### Calculated ionisation energy and band gap of films that contain silicon

For 7 films that contain silicon, the table gives the ionisation energy and band gap. The calculations used rSCAN as implemented in VASP. Structural relaxation had been done with r2SCAN before these calculations.

| crystal | crystal structure | film | ionisation energy (eV) | band gap (eV) |
|---|---|---|---|---|
| SiGeO4(110) | C222_1 | 14.9 Å | 8.67 | 4.896 |
| HfSiO4(010) | Cmmm | 9.8 Å | 7.10 | 1.642 |
| Si2GeN4(010) | P2_1/m | 5.9 Å | 6.44 | 1.961 |
| SiC(10-10) | wurtzite | 5.4 Å, H-capped | 5.30 | 3.871 |
| Si3Sn(010) | Fmm2 | 19.3 Å, H-capped | 4.46 | 0.594 |
| Mg2Si(311) | antifluorite | 22.9 Å | 3.90 | 0.191 |
| ZrSiC2(11-20) | R3m | 9.9 Å | 3.74 | 0.948 |

The ionisation energy is highest for SiGeO4(110) and lowest for ZrSiC2(11-20). The band gap and the ionisation energy tend to rise together. Compare SiC(10-10) and HfSiO4(010). The band gap is 3.871 eV for SiC(10-10) and 1.642 eV for HfSiO4(010). The ionisation energy of SiC(10-10), 5.30 eV, is nevertheless lower than that of HfSiO4(010), 7.10 eV.